## Crystals with the rock-salt structure: calculated lattice parameter a, Fermi velocity, formation energy and density

Listed below are 10 crystals with the rock-salt structure together with their lattice parameter a, Fermi velocity, formation energy and density, as calculated with PBE+D3(BJ) in GPAW 26.7.0.

| crystal | a (Å) | mean Fermi velocity (×10⁵ m/s) | formation energy (eV/atom) | density (g/cm³) |
|---|---|---|---|---|
| PtTe | 5.505 | 11.4 | −0.20 | 12.8 |
| BiSe | 6.071 | 9.8 | −0.19 | 8.5 |
| CuSe | 5.071 | 8.4 | −0.07 | 7.3 |
| CuI | 5.643 | 3.9 | −0.14 | 7.0 |
| LaTe | 6.400 | 6.5 | −1.60 | 6.8 |
| LaSe | 6.036 | 6.8 | −2.03 | 6.6 |
| ZnSe | 5.280 | 5.0 | −0.43 | 6.5 |
| LaS | 5.821 | 7.1 | −2.33 | 5.8 |
| InS | 5.605 | 7.8 | −0.54 | 5.5 |
| ScSe | 5.391 | 6.7 | −1.69 | 5.3 |

As a rule, crystals with a higher formation energy also tend to have a higher density, though the tendency is not strict. A counterexample is provided by InS and LaSe. With a formation energy of −0.54 eV/atom, InS lies above LaSe at −2.03 eV/atom, but its density, at 5.5 g/cm³, is lower than the 6.6 g/cm³ found for LaSe.